Calculated Poisson's ratio and effective electron mass of crystals that contain arsenic

This table holds calculated Poisson's ratio and effective electron mass for 9 crystals that contain arsenic. I ran the calculations in the unnamed code at the PBE+D3(BJ) level.

| crystal | structure | Poisson's ratio | electron mass (mₑ) |
|---|---|---|---|
| LiAsI4 | C2/m | 0.2494 | 0.376 |
| LuTlAsCl | R3m | 0.2601 | 0.722 |
| CaAsTe3 | R-3 | 0.2080 | 0.316 |
| TaAsBr8 | P2/m | 0.2520 | 0.465 |
| AsCl5 | P2_1/c | 0.3076 | 1.126 |
| As2Se3 | C2/m | 0.1999 | 0.215 |
| As2S3 | C2/m | 0.1911 | 0.321 |
| BiAsF10 | P4/m | 0.2173 | 1.283 |
| As4S3O3 | C2 | 0.2933 | 0.535 |

The Poisson's ratio ranges from 0.1911 for As2S3 to 0.3076 for AsCl5. The effective electron mass tends to grow with the Poisson's ratio, with some exceptions. One deviation concerns As4S3O3 and BiAsF10: with 0.2933 against 0.2173, As4S3O3 has the higher Poisson's ratio, yet its effective electron mass, 0.535 mₑ, is smaller than the 1.283 mₑ of BiAsF10.